### Longitudinal speed of sound, transverse speed of sound, volume per atom and shear modulus for crystals that contain tantalum

The longitudinal speed of sound, transverse speed of sound, volume per atom and shear modulus given below for 10 crystals that contain tantalum were obtained from r2SCAN calculations performed with the unnamed code.

```
crystal	longitudinal speed of sound (km/s)	transverse speed of sound (km/s)	volume per atom (Å³)	shear modulus (GPa)
TaPd (R-3m)	4.466	2.10	16.323	64.5
TaPt4 (I4/m)	4.441	2.17	15.580	96.3
TaNbC2 (P-4m2)	6.190	3.09	14.021	84.0
TaWSi4 (C2/m)	6.899	4.36	13.938	179.8
HfTa2SiC4 (P3m1)	5.513	2.77	13.514	72.5
Ta2WN3 (P-6)	6.010	3.18	11.188	146.6
Ta2NbCN2 (P-6m2)	7.045	4.17	11.010	216.8
TaNb3N4 (P-6m2)	7.919	4.66	10.640	218.2
ZrTi2TaN4 (P4mm)	7.807	4.47	10.495	167.3
TaV2B6 (R-3m)	8.901	5.52	8.291	235.8
```

In most cases, a crystal whose transverse speed of sound is higher has a volume per atom that is smaller. The trend does not hold for TaWSi4 and Ta2WN3. The transverse speed of sound is higher for TaWSi4 (4.36 km/s) than for Ta2WN3 (3.18 km/s), but the volume per atom of TaWSi4, 13.938 Å³, is larger than the 11.188 Å³ of Ta2WN3.

It should be borne in mind that these calculations give no indication of whether every crystal listed can be synthesised. Some are known only as hypothetical structures.